# Tabulated mean nearest-neighbour distance, maximum atomic spin moment and formation energy of crystals of space group P4_2/mmc

Listed below are 7 crystals of space group P4_2/mmc together with their mean nearest-neighbour distance, maximum atomic spin moment and formation energy. These values were obtained from PBEsol calculations in VASP.

| crystal | mean nearest-neighbour distance (Å) | max. spin moment of an atom (μB) | formation energy (eV/atom) |
|---|---|---|---|
| MnNi2Sb | 2.55 | 3.6 | 0.0373 |
| GdPtBi | 2.93 | 6.8 | −0.7026 |
| HfCoNiSi2 | 2.36 | 0.2 | −0.8171 |
| MnNi2Si | 2.40 | 3.2 | −0.3042 |
| MnAlCo2 | 2.42 | 2.7 | −0.3095 |
| FeO | 1.89 | 2.0 | −0.9846 |
| HoPtBi | 2.92 | 3.5 | −0.7810 |

Of the crystals in the table, GdPtBi has the largest mean nearest-neighbour distance, at 2.93 Å, and FeO has the smallest, at 1.89 Å. The data indicate that mean nearest-neighbour distance and maximum atomic spin moment tend to increase together. A larger mean nearest-neighbour distance is mostly accompanied by a larger maximum atomic spin moment.

This does not hold for HfCoNiSi2 and FeO. The mean nearest-neighbour distance is 2.36 Å for HfCoNiSi2 and 1.89 Å for FeO, whereas the maximum atomic spin moment is 0.2 μB for HfCoNiSi2 and 2.0 μB for FeO, so that the maximum atomic spin moment of HfCoNiSi2 is smaller. Despite closely similar values of mean nearest-neighbour distance (2.93 Å for GdPtBi, 2.92 Å for HoPtBi), the maximum atomic spin moment is 6.8 μB for GdPtBi and 3.5 μB for HoPtBi.